For 12 crystals of space group I4mm I calculated longitudinal speed of sound, transverse speed of sound and formation energy with r2SCAN. The runs were done in the unnamed plane-wave code, and the results are in the table.

```
crystal,longitudinal speed of sound (km/s),transverse speed of sound (km/s),formation energy (eV/atom)
TaWGe,4.7,2.36,0.07
VWGe,5.3,2.60,-0.02
NbVMo,5.3,1.66,-0.07
TiWGe,5.5,3.10,-0.21
TiAlAg,5.7,3.18,-0.22
TiAlCu,6.5,3.61,-0.32
Ta2V2Si4As3P,6.4,3.76,-0.50
Nb2V2Si4As3P,7.1,4.17,-0.55
Ti2V2Si4As3P,7.5,4.59,-0.56
SrPdGe3,4.3,2.25,-0.56
LaGa3Rh,4.2,2.06,-0.77
BaCa3Sb2O,4.2,2.47,-1.87
```

The 3 crystals that contain phosphorus have a mean longitudinal speed of sound of 7.0 km/s, the rest a mean of 5.1 km/s. There is a positive tendency between transverse speed of sound and longitudinal speed of sound. Where the transverse speed of sound is higher, the longitudinal speed of sound is mostly higher too. The tendency breaks for BaCa3Sb2O and NbVMo. Although the transverse speed of sound of BaCa3Sb2O (2.47 km/s) is higher than that of NbVMo (1.66 km/s), the longitudinal speed of sound of BaCa3Sb2O (4.2 km/s) is lower than that of NbVMo (5.3 km/s).